## Computed lattice parameter a and formation energy: crystals of space group P3m1

In this example we computed the lattice parameter a and formation energy of 9 crystals of space group P3m1. Every calculation used r2SCAN+D3(BJ) and was run in GPAW 26.7.0.

| crystal | a (Å) | formation energy (eV/atom) |
|---|---|---|
| LiInS2 | 3.9767 | -1.1038 |
| TaNbSb2C4 | 3.3700 | 0.5866 |
| Ga4Se3S | 3.7170 | -0.7174 |
| Al4AsP3 | 3.8870 | -0.6902 |
| TiReTe2S2 | 3.4714 | -0.6057 |
| Ga3AsP2 | 3.9039 | -0.4753 |
| BiTeI | 4.3602 | -0.5337 |
| Hf3TeSe5 | 3.7814 | -1.4616 |
| ZnBeS2 | 3.6003 | -1.1096 |

We looked for a trend between the formation energy and the lattice parameter a and did not find one in this table. The highest formation energy in the table belonged to TaNbSb2C4, with 0.5866 eV/atom, and the lowest to Hf3TeSe5, with -1.4616 eV/atom.